# Computed maximum shift of a host atom, outward shift of the neighbours and defect formation energy across point defects in crystals that contain tantalum

For 10 point defects in crystals that contain tantalum, the table gives maximum shift of a host atom, outward shift of the neighbours and defect formation energy. The values come from PET-OMat-S calculations that I run in UPET.

<table>
<tr><th>crystal</th><th>crystal structure</th><th>defect</th><th>max. shift of a host atom (Å)</th><th>mean outward shift of neighbours (Å)</th><th>defect formation energy (eV)</th></tr>
<tr><td>HfTaNbC3</td><td>I4mm</td><td>Hf-on-Nb antisite, cell of 30 atoms</td><td>0.0</td><td>0.0</td><td>−1.102</td></tr>
<tr><td>TaNbC2</td><td>R-3m</td><td>C vacancy (next to 6 Nb), cell of 31 atoms</td><td>0.1</td><td>0.1</td><td>−0.154</td></tr>
<tr><td>TiTaAl2</td><td>C2/m</td><td>Ta-on-Al antisite (next to 4 Al, 4 Ta and 4 Ti), cell of 36 atoms</td><td>0.0</td><td>0.0</td><td>0.758</td></tr>
<tr><td>Ta2NbSi6</td><td>C222</td><td>Ta-on-Si antisite (next to 3 Nb, 9 Si and 2 Ta), cell of 36 atoms</td><td>0.1</td><td>0.0</td><td>1.766</td></tr>
<tr><td>Ta2F</td><td>Fmmm</td><td>F vacancy, cell of 35 atoms</td><td>0.2</td><td>0.2</td><td>2.347</td></tr>
<tr><td>TaMnB4</td><td>R3m</td><td>B vacancy (site 2 of 4), +1% biaxial strain in the (0001) plane, cell of 23 atoms</td><td>0.2</td><td>0.2</td><td>2.373</td></tr>
<tr><td>TaN</td><td>P-62m</td><td>Ta vacancy (6-fold site), cell of 35 atoms</td><td>0.1</td><td>0.1</td><td>3.014</td></tr>
<tr><td>TaWMoP3</td><td>Amm2</td><td>P vacancy (next to 4 Ta and 2 W), cell of 29 atoms</td><td>0.1</td><td>0.0</td><td>3.526</td></tr>
<tr><td>TaWMo5P7</td><td>P3m1</td><td>Ta-on-P antisite (site 3 of 7), cell of 42 atoms</td><td>0.4</td><td>0.2</td><td>4.031</td></tr>
<tr><td>Na2TaNbO6</td><td>R-3</td><td>Na-on-Ta antisite, cell of 40 atoms</td><td>0.3</td><td>0.2</td><td>13.604</td></tr>
</table>

The Hf-on-Nb antisite in HfTaNbC3 has the lowest defect formation energy, −1.102 eV, and the Na-on-Ta antisite in Na2TaNbO6 the highest, 13.604 eV. The maximum shift of a host atom and the defect formation energy mostly go together. A larger maximum shift of a host atom usually comes with a higher defect formation energy. Against this tendency, the F vacancy in Ta2F has a larger maximum shift of a host atom than the P vacancy in TaWMoP3 (0.2 Å against 0.1 Å) and yet a lower defect formation energy (2.347 eV against 3.526 eV).

The defects are neutral, and their energies refer to atoms exchanged with the pure elements.